Calculated heat capacity at 300 K, c-axis thermal expansion coefficient at 300 K and Poisson's ratio for crystals of three elements

The values in the following table are the heat capacity at 300 K, c-axis thermal expansion coefficient at 300 K and Poisson's ratio of 8 crystals of three elements. I obtained them from PET-OMAD-S calculations carried out in UPET.

```
crystal   structure  isobaric heat capacity at 300 K (J/(K·mol of atoms))  c-axis thermal expansion coefficient at 300 K (×10⁻⁶/K)  Poisson's ratio
NaZnAs       P4/nmm                                                    25                                                     19.6           0.2612
Hf3TiN4      P4/mmm                                                    20                                                      5.9           0.2402
Sc2GaN3       P-3m1                                                    20                                                      6.8           0.2839
Ga2SbAs       P-4m2                                                    24                                                     10.4           0.2469
HfTaC2       P4/mmm                                                    19                                                      5.9           0.2404
Al2GaSb3       P3m1                                                    23                                                      4.0           0.2571
CoPdO2         R-3m                                                    18                                                      4.4           0.3294
TaVN2         P-6m2                                                    18                                                      6.7           0.2188
```

Between heat capacity at 300 K and Poisson's ratio there is no evident link in these data. No crystal here exceeds the Poisson's ratio of CoPdO2, which is 0.3294, and none falls below that of TaVN2, which is 0.2188.